## Computed transverse speed of sound, longitudinal speed of sound, mean nearest-neighbour distance and bulk modulus for crystals that contain bismuth

Calculations with PET-OMat-S, run in UPET 0.3.1, supply the transverse speed of sound, longitudinal speed of sound, mean nearest-neighbour distance and bulk modulus of the 15 crystals that contain bismuth in the table.

```
crystal            structure  transverse speed of sound (km/s)  longitudinal speed of sound (km/s)  mean nearest-neighbour distance (Å)  bulk modulus (GPa)
LaPbBi2               P4/mmm                             1.281                                2.67                                3.513                  50
Rb2Bi3                  Fmmm                             1.027                                2.09                                3.425                  18
SmBiTe                P4/nmm                             1.782                                3.16                                3.207                  50
YBi                rock salt                             1.838                                3.33                                3.170                  51
LaPtBi          half-Heusler                             1.803                                3.41                                3.018                  78
ZrInCuBi              P4/nmm                             1.732                                3.64                                2.907                  87
SrAg2BiP                I4mm                             1.508                                3.10                                2.837                  48
Ni3Sn2BiSb                Pm                             1.996                                3.89                                2.617                  90
BiAsSe4                   Cm                             1.318                                2.66                                2.616                  29
Al3Ga3Bi2SbAs3            Cm                             2.343                                4.07                                2.556                  49
AlFe4Pd2Bi               R3m                             1.889                                4.07                                2.541                 110
CoRhBiAs                P3m1                             1.736                                3.96                                2.538                 122
MnCrBiP                 P3m1                             2.031                                3.62                                2.498                  63
Al8BiAs7                Pmm2                             3.046                                5.29                                2.497                  62
Sc2TiBiO6                 R3                             2.805                                5.76                                2.053                 131
```

Sc2TiBiO6 has the smallest mean nearest-neighbour distance of the set and LaPbBi2 the largest, with 2.053 Å and 3.513 Å. A larger mean nearest-neighbour distance usually goes with a lower longitudinal speed of sound, although the trend is not strict. Compare YBi with BiAsSe4: the mean nearest-neighbour distance of YBi, 3.170 Å, exceeds that of BiAsSe4, 2.616 Å, yet the longitudinal speed of sound of YBi, 3.33 km/s, is higher than the 2.66 km/s of BiAsSe4. The mean nearest-neighbour distance hardly separates MnCrBiP from Al8BiAs7, at 2.498 Å and 2.497 Å, while the longitudinal speed of sound does, at 3.62 km/s and 5.29 km/s.